# Calculated maximum shift of a host atom and maximum atomic spin moment of point defects in crystals that contain carbon

For 8 point defects in crystals that contain carbon, the maximum shift of a host atom and maximum atomic spin moment were calculated with PBEsol using VASP 6.6.1, and the results are collected in the table below.

\begin{tabular}{lrrrr}
\hline
crystal & crystal structure & defect & max. shift of a host atom (Å) & max. spin moment of an atom (μB) \\
\hline
Si4PbC5 & I-4 & Si vacancy, cell of 29 atoms & 0.259 & 0.324 \\
Li2Fe2CS & P4mm & Fe vacancy, cell of 23 atoms & 0.448 & 0.303 \\
Na2PdC2 & P-3m1 & Pd-on-Na antisite, −2\% biaxial strain in the (0001) plane, cell of 30 atoms & 0.352 & 0.285 \\
LiC & Immm & H interstitial, −1.2\% biaxial strain in the (001) plane, cell of 33 atoms & 0.130 & 0.199 \\
Na2Sr2CS & P-6 & Na vacancy (6-fold site), cell of 35 atoms & 0.303 & 0.145 \\
CaCO3 & R-3c & Ca vacancy, cell of 39 atoms & 0.186 & 0.131 \\
RbC2N3 & Pbcm & Rb vacancy, cell of 23 atoms & 0.479 & 0.086 \\
TiCrC2 & R-3m & Ti vacancy, cell of 27 atoms & 0.176 & 0.003 \\
\hline
\end{tabular}

Of the crystals listed, the Rb vacancy in RbC2N3 has the largest maximum shift of a host atom (0.479 Å) and the H interstitial in LiC the smallest (0.130 Å). There is no obvious connection between the maximum atomic spin moment and the maximum shift of a host atom of these crystals.